### Calculated density of states near the Fermi level, elastic constant C12 and density for crystals of three elements

Let's start with the table. It holds the density of states near the Fermi level, elastic constant C12 and density of 10 crystals of three elements, all computed with PBEsol in CP2K.

```
crystal         structure  DOS within 0.2 eV of the Fermi level (states/eV per atom)  C12 (GPa)  density (g/cm³)
W2SiB               P-6m2                                                      0.587        253            13.09
TaCo2Ir            P4/mmm                                                      0.779        252            16.14
TaNbC2             P4/mmm                                                      0.328        248            11.30
HfPt2Sn           Heusler                                                      0.526        181            15.73
TiCoSi       half-Heusler                                                      1.871        130             5.32
BaTaO3   cubic perovskite                                                      0.224        103             9.05
Bi2TeO2            I4/mmm                                                      0.066         71             9.25
SrPtSn3              I4mm                                                      0.341         49             7.90
LaIrPb3              I4mm                                                      0.355         38            11.25
Li2TlCd             F-43m                                                      0.254         35             7.13
```

Roughly speaking, the crystals that have the higher elastic constant C12 are also the ones with the higher density, though there are exceptions. TiCoSi and LaIrPb3 go against the trend. TiCoSi has the higher elastic constant C12 of the two (130 GPa versus 38 GPa), but its density of 5.32 g/cm³ is lower than the 11.25 g/cm³ we get for LaIrPb3. Of all the crystals here, W2SiB has the highest elastic constant C12, at 253 GPa, and Li2TlCd has the lowest, at 35 GPa.